### Net spin moment per atom and density for crystals that contain europium

Using PBE as implemented in the unnamed code, the net spin moment per atom and density were calculated for 11 crystals that contain europium. The results are shown below.

```
crystal,structure,net moment per atom (μB),density (g/cm³)
Sr3EuSi8,R32,0.570,3.815
EuCdTeS,R3m,1.747,6.304
Eu2TeS,P4/mmm,3.494,6.338
SrEuO2,P2/m,1.746,6.671
SrEuO2,Pm,1.747,6.678
BaEuO2,P4/mmm,1.749,6.974
NaEuInHg,P4/nmm,1.781,7.229
KEuAl2Au2,Cm,1.165,7.275
EuPd2As2,P4/mmm,1.366,8.589
EuO,rock salt,3.475,8.604
EuOs4Sb12,Im-3,0.359,9.393
```

The density ranges from 3.815 g/cm³ for Sr3EuSi8 up to 9.393 g/cm³ for EuOs4Sb12. For this set, the net spin moment per atom and the density appear to be unrelated. If we separate the 3 crystals that contain strontium from the rest, the mean density is 5.721 g/cm³ for the first group and 7.588 g/cm³ for the second. Look at Eu2TeS (net spin moment per atom 3.494 μB, density 6.338 g/cm³) and EuO (net spin moment per atom 3.475 μB, density 8.604 g/cm³): close in the one, clearly apart in the other.